# Computed transverse speed of sound, elastic constant C12 and density for crystals that contain aluminium

Each of the 8 crystals that contain aluminium in the table was calculated with PET-OMat-S using UPET, and the columns give their transverse speed of sound, elastic constant C12 and density.

```json
[
  {"crystal": "Al2PdSi2 (P-3m1)", "transverse speed of sound (km/s)": 2.683, "C12 (GPa)": 68, "density (g/cm³)": 4.14},
  {"crystal": "ScAlO3 (R3c)", "transverse speed of sound (km/s)": 4.951, "C12 (GPa)": 164, "density (g/cm³)": 3.97},
  {"crystal": "AlInAsP (P3m1)", "transverse speed of sound (km/s)": 2.813, "C12 (GPa)": 43, "density (g/cm³)": 4.13},
  {"crystal": "SrLiAl3P4 (P-43m)", "transverse speed of sound (km/s)": 2.242, "C12 (GPa)": 46, "density (g/cm³)": 2.42},
  {"crystal": "Al2Co2Cu3 (R3m)", "transverse speed of sound (km/s)": 2.682, "C12 (GPa)": 108, "density (g/cm³)": 6.94},
  {"crystal": "Sc2AlGa2N5 (R3m)", "transverse speed of sound (km/s)": 4.480, "C12 (GPa)": 121, "density (g/cm³)": 5.30},
  {"crystal": "Al8Co3Ni4Rh (P4/mmm)", "transverse speed of sound (km/s)": 3.349, "C12 (GPa)": 131, "density (g/cm³)": 6.27},
  {"crystal": "TaAl2Co (P4/mmm)", "transverse speed of sound (km/s)": 3.044, "C12 (GPa)": 133, "density (g/cm³)": 8.43}
]
```

Crystals with a higher elastic constant C12 tend to have a higher transverse speed of sound as well, although the trend is not without exceptions. Al2Co2Cu3 and AlInAsP go against this trend. Al2Co2Cu3 has the higher elastic constant C12 of the two (108 GPa against 43 GPa), yet its transverse speed of sound, 2.682 km/s, is lower than that of AlInAsP, 2.813 km/s. A further exception is found for TaAl2Co and Sc2AlGa2N5. The elastic constant C12 of TaAl2Co is higher (133 GPa against 121 GPa), yet its transverse speed of sound is lower (3.044 km/s against 4.480 km/s). Of the crystals listed, ScAlO3 has the highest elastic constant C12, 164 GPa, and AlInAsP the lowest, 43 GPa.